Below are 9 crystals that contain tantalum with their shear modulus, Debye temperature, volume per atom and formation energy. The values come from calculations with PET-OMat-S, run in UPET.

| crystal | shear modulus (GPa) | elastic Debye temperature (K) | volume per atom (Å³) | formation energy (eV/atom) |
|---|---|---|---|---|
| TaNbMo2P4 (Pmm2) | 121 | 517.7 | 15.3 | −0.79 |
| HfTaB4 (Immm) | 228 | 682.2 | 9.5 | −0.85 |
| TaNb3N4 (P-6m2) | 177 | 634.5 | 10.9 | −1.08 |
| HfTa3Al2C2 (P3m1) | 109 | 420.7 | 15.0 | −0.60 |
| Ta5Nb3C2N2 (Pm) | 100 | 394.8 | 13.9 | −0.72 |
| Ta2Mo2Si7Ge (Imm2) | 140 | 568.2 | 14.4 | −0.38 |
| TaNb5As6 (Amm2) | 94 | 420.6 | 17.8 | −0.63 |
| Ta4CN (P2_1/m) | 105 | 367.3 | 13.7 | −0.75 |
| Ta5NbB4 (P4/m) | 166 | 493.5 | 12.8 | −0.66 |

The shear modulus ranges from 94 GPa for TaNb5As6 to 228 GPa for HfTaB4. Crystals with a higher Debye temperature mostly have a higher shear modulus. The tendency does not hold for TaNb5As6 and Ta4CN. The Debye temperature of TaNb5As6 is higher (420.6 K, against 367.3 K for Ta4CN). Its shear modulus is lower (94 GPa, against 105 GPa). The 3 crystals that contain carbon have a mean shear modulus of 105 GPa. The others have a mean of 154 GPa.